Calculated density, minimum direct gap and mean nearest-neighbour distance of crystals that contain indium

This entry covers 16 crystals that contain indium. Their density, minimum direct gap and mean nearest-neighbour distance were calculated with WC, using SIESTA 5.4.2. The column of mean atomic mass comes from the formula, not from the calculations.

| crystal | structure | density (g/cm³) | minimum direct gap (eV) | mean atomic mass (u) | mean nearest-neighbour distance (Å) |
|---|---|---|---|---|---|
| InCuO2 | R-3m | 6.33 | 0.62 | 52.59 | 1.92 |
| AlInO3 | P6_3/mmc | 5.68 | 2.45 | 37.96 | 1.95 |
| AlInO3 | R-3 | 5.87 | 2.57 | 37.96 | 1.95 |
| ScAlIn2O6 | C2/m | 5.95 | 1.49 | 39.76 | 1.97 |
| GaInO3 | R3c | 6.88 | 1.54 | 46.51 | 1.99 |
| Zn2GaIn3O8 | R-3m | 6.47 | 1.36 | 48.07 | 2.05 |
| ScInO3 | R-3 | 5.62 | 3.20 | 41.55 | 2.08 |
| GaInBi2O6 | P-6m2 | 7.90 | 1.84 | 69.85 | 2.11 |
| AlIn2N3 | C2/m | 7.16 | 0.95 | 49.77 | 2.16 |
| LiInO2 | I4_1/amd | 5.74 | 2.31 | 38.44 | 2.19 |
| Sc2InN3 | I4/mmm | 5.79 | 0.48 | 41.13 | 2.22 |
| YIn2N3 | P-3m1 | 7.48 | 0.87 | 60.09 | 2.37 |
| Ga2In2AsP3 | Pmm2 | 4.70 | 0.55 | 67.12 | 2.44 |
| AlInAsP | Pmm2 | 4.23 | 1.10 | 61.92 | 2.46 |
| Al3InAs4 | P-43m | 4.20 | 1.31 | 61.93 | 2.50 |
| InAlSb2 | I-42d | 4.99 | 0.58 | 96.33 | 2.71 |

InAlSb2 has the largest mean nearest-neighbour distance in the table, at 2.71 Å. InCuO2 has the smallest, at 1.92 Å. The mean nearest-neighbour distance and the mean atomic mass tend to rise together. Some crystals do not follow this. Compare LiInO2 with InCuO2. The mean nearest-neighbour distance of LiInO2 is larger, at 2.19 Å versus 1.92 Å. Its mean atomic mass, at 38.44 u versus 52.59 u, is lower all the same. YIn2N3 and GaInBi2O6 form a further exception. YIn2N3 has the larger mean nearest-neighbour distance, 2.37 Å against 2.11 Å, yet its mean atomic mass is lower, 60.09 u against 69.85 u. ScInO3 and GaInBi2O6 match closely in mean nearest-neighbour distance (2.08 Å, 2.11 Å). Their mean atomic mass values of 41.55 u and 69.85 u do not.